Crystals of space group P-3m1 that contain phosphorus: elastic constant C13, volume per atom and Poisson's ratio

Each of the 9 crystals of space group P-3m1 that contain phosphorus below appears with its elastic constant C13, volume per atom and Poisson's ratio. The values come from calculations with PBEsol in VASP.

```
crystal     C13 (GPa)  volume per atom (Å³)  Poisson's ratio
BaCd2P2            33                  24.8           0.2509
SnP                38                  24.8           0.3397
SrCd2P2            33                  23.2           0.2440
CaCd2P2            34                  21.7           0.2515
CaMg2P2            31                  21.2           0.2091
SrZn2P2            36                  19.9           0.2409
GaIn2P3            72                  19.0           0.3135
Hf2PC             125                  14.8           0.3106
K2BaMgP2O8         31                  13.1           0.2488
```

SnP has the highest Poisson's ratio in the table, 0.3397, and CaMg2P2 the lowest, 0.2091. The Poisson's ratio and the elastic constant C13 mostly rise together in this table. One exception involves BaCd2P2 and SrZn2P2. Although BaCd2P2 has the higher Poisson's ratio, with 0.2509 against 0.2409, its elastic constant C13 of 33 GPa is lower than that of SrZn2P2, 36 GPa. Another pair runs against the tendency. Although SnP shows the higher Poisson's ratio (0.3397, compared with 0.3106 for Hf2PC), its elastic constant C13 of 38 GPa is lower than that of Hf2PC (125 GPa). GaIn2P3 and Hf2PC have nearly the same Poisson's ratio, 0.3135 and 0.3106, but their elastic constant C13 differs clearly: 72 GPa against 125 GPa.